Calculated energy above the bulk, mean nearest-neighbour distance and ionisation energy for sheets that contain selenium

We calculated the energy above the bulk, mean nearest-neighbour distance and ionisation energy of 6 sheets that contain selenium with r2SCAN+D4, using VASP. The results are collected in the table.

\begin{tabular}{lrrrr}
\hline
crystal & form & energy above the bulk (J/m²) & mean nearest-neighbour distance (Å) & ionisation energy (eV) \\
\hline
GaSe & 2 layers & 0.24 & 2.444 & 5.677 \\
AlSe & 2 layers & 0.19 & 2.449 & 5.205 \\
InSe & single layer & 0.20 & 2.646 & 6.234 \\
Sb2Se3 & 2 layers & 0.26 & 2.828 & 5.369 \\
Sb2TeSe2 & 2 layers & 0.27 & 2.874 & 5.404 \\
Bi2Sb2Te3Se3 & 2 layers & 0.26 & 2.896 & 5.214 \\
\hline
\end{tabular}

Crystals with a larger mean nearest-neighbour distance mostly had a higher energy above the bulk as well, though not in every case. The trend did not hold for AlSe and GaSe: AlSe had the larger mean nearest-neighbour distance (2.449 Å, against 2.444 Å for GaSe), but its energy above the bulk, 0.19 J/m², was lower than that of GaSe, 0.24 J/m².